Below are the substitution energy and change in volume per atom of 9 indium-doped crystals that contain sulfur. All values come from PET-OMat-S calculations run in UPET.

```
crystal     crystal structure                                                             defect  substitution energy (eV)  change in volume (%)
Co2NiS4                spinel                                         In-doped, cell of 28 atoms                     0.587                   5.1
Zn6TeS5                    Cm                                         In-doped, cell of 24 atoms                     1.202                   3.3
ZnS                    P6_3mc                                         In-doped, cell of 32 atoms                     1.344                   1.7
ZnCd2S3                  P3m1                                         In-doped, cell of 24 atoms                     0.632                   0.8
Cd5Te4S                   R3m                                         In-doped, cell of 30 atoms                     0.469                   0.6
Zn2Cd2SeS3                R3m                                         In-doped, cell of 32 atoms                     0.552                   0.5
MgCdSeS                  P3m1                                         In-doped, cell of 36 atoms                     0.670                   0.4
Zn2HgS3                P6_3mc                                         In-doped, cell of 36 atoms                    -0.659                   0.1
CdS                    I4/mmm  In-doped, +3% biaxial strain in the (001) plane, cell of 32 atoms                    -0.086                   0.0
```

Ranked by substitution energy, In-doped ZnS stands at the top with 1.344 eV and In-doped Zn2HgS3 at the bottom with -0.659 eV. With some exceptions, the crystals whose substitution energy is higher also show a larger change in volume per atom. The trend does not hold for In-doped ZnS and In-doped Co2NiS4. Although In-doped ZnS has the higher substitution energy (1.344 eV against 0.587 eV), its change in volume per atom is smaller: 1.7 % against 5.1 %.

All defects considered here are neutral. Their energies refer to atoms exchanged with the pure elements.